**Crystals that contain molybdenum: density and mean nearest-neighbour distance**

The table below lists density and mean nearest-neighbour distance for 14 crystals that contain molybdenum, calculated with PET-MAD-S 1.6 in UPET. The column for mean atomic mass is obtained from the formula of each crystal and not from the calculations.

```
crystal	structure	density (g/cm³)	mean nearest-neighbour distance (Å)	mean atomic mass (u)
TaMo2	Fmmm	12.584	2.721	124
Ta3MoC2	P3m1	13.633	2.166	110
WMo2N3	Cm	11.578	2.167	70
WMoO4	P2_1/c	8.667	1.964	57
MoSn	P2_13	9.568	2.712	107
AlMo6Si	Pm-3	8.779	2.524	79
HfMo3N4	P-6m2	10.487	2.167	65
HfW2MoN4	P3m1	13.877	2.187	87
Ru9Mo	P-6m2	12.168	2.652	101
ZrTi2MoSi4	Pmmm	5.338	2.584	49
Hf2WMoN4	P-6m2	13.554	2.182	87
Ti3MoCN	Imm2	5.819	2.046	44
ZrMoSi3Ge	Amm2	6.309	2.671	57
Ir3Mo	P-6m2	19.163	2.722	168
```

- The density ranges from 5.338 g/cm³ for ZrTi2MoSi4 to 19.163 g/cm³ for Ir3Mo.
- The data show that a higher mean atomic mass is usually found alongside a higher density.
- HfW2MoN4 and TaMo2 do not follow the tendency. The density is 13.877 g/cm³ for HfW2MoN4 and 12.584 g/cm³ for TaMo2, so higher for HfW2MoN4, while the mean atomic mass of HfW2MoN4 (87 u) is lower than that of TaMo2 (124 u).
- Density is the mean atomic mass divided by the volume per atom. The atoms of TaMo2 are heavier than those of HfW2MoN4, but each occupies 16.4 Å³, against 10.4 Å³. The larger volume per atom is therefore why TaMo2 is the less dense crystal.
- Of the crystals listed, 3 contain silicon. Their mean density is 6.809 g/cm³, while that of the others is 11.918 g/cm³.